The table below lists the density, mean nearest-neighbour distance, net spin moment per atom and formation energy of 6 crystals of space group C2/m, all calculated with r2SCAN in the unnamed code.

```
crystal     density (g/cm³)  mean nearest-neighbour distance (Å)  net moment per atom (μB)  formation energy (eV/atom)
MgVO2                   4.7                                2.086                     0.000                     −2.5946
AlNi2Cu3O6              5.9                                1.843                     0.167                     −1.3888
Mg2CuHg3O6              8.4                                1.998                     0.083                     −1.2691
Fe4Ni3                  8.2                                2.413                     1.943                      0.0589
CoW7                   18.1                                2.703                     0.279                      0.1093
VAg4                    9.4                                2.843                     0.000                      0.1848
```

There is a general tendency for the formation energy to be higher where the density is higher, with some exceptions. This does not hold for Mg2CuHg3O6 and Fe4Ni3: the density of Mg2CuHg3O6 is higher (8.4 g/cm³ compared with 8.2 g/cm³), but its formation energy is lower, −1.2691 eV/atom against 0.0589 eV/atom. The formation energy spans from −2.5946 eV/atom for MgVO2 up to 0.1848 eV/atom for VAg4. The mean formation energy is −1.7508 eV/atom over the 3 crystals that contain oxygen and 0.1177 eV/atom over the others.